This table collects 8 crystals that contain iron. Their Young's modulus, Debye temperature and formation energy were calculated with MACE at the MACE-MPA-0 level.

```
crystal      structure  Young's modulus (GPa)  elastic Debye temperature (K)  formation energy (eV/atom)
Ga2Fe3Mo3         R-3m                  145.5                         339.76                        0.01
Mn2Fe3            Fmmm                  184.7                         449.42                        0.06
FeNiCuPd          Pmm2                  185.8                         393.91                        0.01
Ti2MnFe         P4/mmm                  216.4                         503.00                       −0.36
MnFe2Ni2Pt3       Pmmm                  230.6                         360.62                       −0.19
FeNi2             Cmcm                  231.2                         479.79                       −0.06
MnFe2Ni5          Cmmm                  249.0                         502.91                       −0.06
Fe3CoB4           Imm2                  410.5                         801.32                       −0.37
```

The highest formation energy in this set belongs to Mn2Fe3 (0.06 eV/atom). The lowest belongs to Fe3CoB4 (−0.37 eV/atom). There is a general trend in the table for the formation energy to be lower where the Young's modulus is higher. One exception is MnFe2Ni5. Its Young's modulus is higher than that of Ti2MnFe (249.0 GPa against 216.4 GPa), yet its formation energy is higher (−0.06 eV/atom against −0.36 eV/atom).